For 6 crystals that contain boron, the densities were calculated with PBE+D2 in ABINIT 10.8.3 and are given in the table. Mean atomic masses are taken from the chemical formula and are not results of the calculations.

```
crystal,structure,mean atomic mass (u),density (g/cm³)
MgB2,P6/mmm,15,2.71
ZrB2,P6/mmm,38,6.20
YB2,P6/mmm,37,5.13
BN,P6_3/mmc,12,2.44
TiB2,P6/mmm,23,4.59
CrB2,P6/mmm,25,5.45
```

A density of 6.20 g/cm³ is calculated for ZrB2, the highest value in the table. The lowest, 2.44 g/cm³, belongs to BN. The mean atomic mass mostly increases along with the density. CrB2 does not follow this tendency. Compared with YB2, it has the higher density (5.45 g/cm³ against 5.13 g/cm³), but the lower mean atomic mass (25 u against 37 u). YB2 is less dense than CrB2 even though its atoms are heavier. This is explained by the volume per atom, which is 11.92 Å³ for YB2 and 7.48 Å³ for CrB2.